# Calculated minimum direct gap and formation energy for crystals of three elements

This covers 10 crystals of three elements. For each one the table gives minimum direct gap and formation energy, calculated with LDA in the unnamed code.

```
crystal         structure  minimum direct gap (eV)  formation energy (eV/atom)
FeRuS4               P2/m                    1.043                       −0.84
MoTeO6             P4/mbm                    0.403                       −1.62
Sc2SeS2             I-4m2                    0.372                       −1.71
WSb2O6               Aea2                    1.247                       −1.99
PbTiO3   cubic perovskite                    1.513                       −2.62
AlGaO3                R3c                    4.319                       −2.80
Ba3GeO5            I4/mcm                    3.014                       −2.83
NaTaO3               Amm2                    3.125                       −2.92
YTaO4                P2/c                    4.433                       −3.63
CaSiF6              Fm-3m                    7.438                       −3.76
```

Of all these crystals, FeRuS4 has the highest formation energy and CaSiF6 the lowest. The values are −0.84 eV/atom and −3.76 eV/atom. If you sort by formation energy, the minimum direct gap mostly drops as you go. A higher formation energy tends to mean a smaller minimum direct gap. Sc2SeS2 and FeRuS4 are a counterexample. With −0.84 eV/atom against −1.71 eV/atom, FeRuS4 has the higher formation energy. But its minimum direct gap is larger: 1.043 eV, against 0.372 eV for Sc2SeS2.